Each row of the table is one of 8 crystals that contain zirconium, with its density, mean nearest-neighbour distance and formation energy as obtained from r2SCAN calculations in VASP 6.6.1.

| crystal | structure | density (g/cm³) | mean nearest-neighbour distance (Å) | formation energy (eV/atom) |
|---|---|---|---|---|
| ZrTiO2 | P321 | 6.1 | 2.103 | -2.8565 |
| ZrHf2TiO2 | C2/m | 9.9 | 2.269 | -1.9072 |
| ZrHfMoN3 | P3m1 | 10.0 | 2.208 | -1.4043 |
| Zr3WMo2N6 | P3m1 | 9.1 | 2.231 | -0.9183 |
| Zr3AlC2 | P6_3/mmc | 5.6 | 2.417 | -0.9032 |
| ZrTi2NbSi8 | Pm | 4.6 | 2.512 | -0.5225 |
| ScZr5VTe2 | Amm2 | 6.8 | 2.844 | -0.5028 |
| ZrSi5Ge6 | P3m1 | 4.1 | 2.421 | 0.1129 |

The two ends of the formation energy column are ZrSi5Ge6, whose value of 0.1129 eV/atom is the highest, and ZrTiO2, whose value of -2.8565 eV/atom is the lowest. As a general tendency, the formation energy and the mean nearest-neighbour distance rise together: crystals whose formation energy is higher usually have a larger mean nearest-neighbour distance. One exception is ZrHfMoN3 compared with ZrHf2TiO2: its formation energy is higher, -1.4043 eV/atom against -1.9072 eV/atom, but its mean nearest-neighbour distance of 2.208 Å is smaller than the 2.269 Å of ZrHf2TiO2. If only the 3 crystals that contain titanium are considered, the mean formation energy is -1.7621 eV/atom. The remaining crystals give a mean of -0.7231 eV/atom.